We collect here the volume per atom, formation energy and density of 17 crystals of space group Pm. Each value was computed with PET-OMat-S using UPET 0.3.1.

| crystal | volume per atom (Å³) | formation energy (eV/atom) | density (g/cm³) |
|---|---|---|---|
| GeSn3C2 | 20.3 | 0.6958 | 6.168 |
| CoCuAu2Pd2 | 15.1 | 0.0510 | 13.334 |
| Fe3Co4Pd | 11.9 | 0.0290 | 8.868 |
| Ga4SbAs2N | 21.6 | -0.1251 | 5.433 |
| BeGeAsP | 19.0 | -0.1666 | 4.093 |
| Ga2AsP | 22.3 | -0.3675 | 4.569 |
| Ni2PdRuSi2Ge2 | 14.0 | -0.3915 | 7.782 |
| NiPd3Si2Ge2 | 15.2 | -0.4407 | 7.934 |
| Ni3PdRu4Si4 | 12.6 | -0.4439 | 8.754 |
| TiNb2PdSi4 | 15.3 | -0.4643 | 6.141 |
| TiCo4Ni3Si4 | 11.3 | -0.4802 | 6.991 |
| CoRu3Si4 | 13.2 | -0.5385 | 7.458 |
| ZrHfNbNiSi4 | 15.7 | -0.5523 | 7.041 |
| Nb2AlCoS2 | 15.5 | -0.6065 | 6.012 |
| ZrTi6PtSi8 | 15.3 | -0.6910 | 5.400 |
| HfTi7Si7Ge | 15.4 | -0.7441 | 5.275 |
| Hf3SiGe2N8 | 14.4 | -0.9256 | 6.781 |

At 13.334 g/cm³, the density of CoCuAu2Pd2 is the highest in the set. At 4.093 g/cm³, that of BeGeAsP is the lowest. Where the volume per atom is larger, the density is usually lower. CoCuAu2Pd2 runs against this tendency when compared with TiCo4Ni3Si4. Its volume per atom is larger, with 15.1 Å³ as opposed to 11.3 Å³. Its density, however, is higher, with 13.334 g/cm³ as opposed to 6.991 g/cm³. The higher density of CoCuAu2Pd2 follows from the mass of its atoms. Their mean is 121.54 u, against 47.67 u for TiCo4Ni3Si4. The larger volume per atom of CoCuAu2Pd2 does not offset this. Another exception involves GeSn3C2 and ZrTi6PtSi8. Here GeSn3C2 has a larger volume per atom, 20.3 Å³ versus 15.3 Å³. Its density of 6.168 g/cm³ is still higher than the 5.400 g/cm³ of ZrTi6PtSi8. GeSn3C2 has the larger volume per atom, yet it is the denser of the two. Its atoms are heavier on average, at 75.46 u against 49.89 u for ZrTi6PtSi8. This accounts for the difference, since density is mean atomic mass over volume per atom. A similar volume per atom does not imply a similar density. CoCuAu2Pd2 and HfTi7Si7Ge have volumes per atom of 15.1 Å³ and 15.4 Å³ but densities of 13.334 g/cm³ and 5.275 g/cm³.